Below are 6 manganese-doped crystals. For each, distance to the site's neighbours, density of states near the Fermi level and change in volume per atom were calculated with LDA, using the unnamed code.

\begin{tabular}{lrrrrr}
\hline
crystal & crystal structure & defect & mean distance to neighbours (Å) & DOS within 0.4 eV of the Fermi level (states/eV per atom) & change in volume (\%) \\
\hline
SiGe2C & R3m & Mn-doped, cell of 28 atoms & 1.888 & 0.18 & -2.966 \\
CoNi3Si8 & P4/mmm & Mn-doped, cell of 48 atoms & 2.279 & 0.18 & -0.191 \\
Ru3OsB8 & Amm2 & Mn-doped, cell of 36 atoms & 2.115 & 0.22 & -1.177 \\
Co3Ni2Si10 & C2/m & Mn-doped, cell of 30 atoms & 2.290 & 0.33 & 0.422 \\
TiCoNiSi6 & I4mm & Mn-doped, cell of 36 atoms & 2.299 & 0.41 & 0.323 \\
FeCoNi2B4 & Pm & Mn-doped, cell of 32 atoms & 2.069 & 0.41 & 0.174 \\
\hline
\end{tabular}

A higher density of states near the Fermi level mostly goes with a larger change in volume per atom. Compare Mn-doped FeCoNi2B4 and Mn-doped Co3Ni2Si10. For Mn-doped FeCoNi2B4, the density of states near the Fermi level is 0.41 states/eV per atom, for Mn-doped Co3Ni2Si10 it is 0.33 states/eV per atom. So the density of states near the Fermi level of Mn-doped FeCoNi2B4 is higher. But the change in volume per atom of Mn-doped FeCoNi2B4, 0.174 %, is smaller than that of Mn-doped Co3Ni2Si10, 0.422 %.